# Crystals that contain strontium: calculated band gaps

The table below lists the band gaps of 8 crystals that contain strontium, calculated with PBEsol in GPAW 26.7.0. No calculation is behind the mean atomic mass. It is fixed by the formula.

| crystal | structure | band gap (eV) | mean atomic mass (u) |
|---|---|---|---|
| SrZr2PbO6 | I-42m | 3.30 | 57.3 |
| BaSrO2 | P4/mmm | 2.07 | 64.2 |
| SrAgTeF | P4/nmm | 1.32 | 85.5 |
| Sr2GeTe3 | P-3m1 | 0.90 | 105.1 |
| SrMnCuAs2 | I-4m2 | 0.00 | 71.2 |
| SrAl2SnO6 | P4/mmm | 0.00 | 35.6 |
| SrScSi2Sn2 | Amm2 | 0.00 | 71.0 |
| BaSrAl8 | P4/mmm | 0.00 | 44.1 |

Splitting the table, the 3 crystals that contain oxygen average 1.79 eV in band gap, while the remaining ones average 0.44 eV. Sorting by band gap does not bring the mean atomic masses into any recognisable pattern.